# Computed minimum direct gap and ionisation energy of selected films that contain calcium

The calculations used HSEsol as implemented in VASP. They were carried out for 7 films that contain calcium. The table gives the resulting minimum direct gap and ionisation energy. The calculations used structures relaxed earlier with PBE.

| crystal | crystal structure | film | minimum direct gap (eV) | ionisation energy (eV) |
|---|---|---|---|---|
| CaMgS2(10-10) | R-3m | 5.6 Å | 3.0 | 5.296 |
| CaMgSn2O6(0001) | – | 10 Å, Ca at the surface | 3.9 | 4.801 |
| CaV2O6(010) | C2/m | 7.3 Å | 4.4 | 8.423 |
| CaTi2O5(010) | Pmmn | 17.6 Å | 4.9 | 7.838 |
| CaGa2P2(11-20) | P6_3/mmc | 7.7 Å | 1.0 | 3.983 |
| CaHfTeO2(100) | I4mm | 7.6 Å | 1.9 | 3.477 |
| Sr3Ca2O5(001) | – | 13 Å, Ca at the surface | 4.1 | 5.321 |

Sorted by minimum direct gap, the table starts with CaGa2P2(11-20) at 1.0 eV. It ends with CaTi2O5(010) at 4.9 eV. Crystals with a larger minimum direct gap mostly have a higher ionisation energy as well. CaMgSn2O6(0001) does not fit this pattern when set beside CaMgS2(10-10). Its minimum direct gap is larger, 3.9 eV against 3.0 eV. Its ionisation energy is lower, 4.801 eV against 5.296 eV.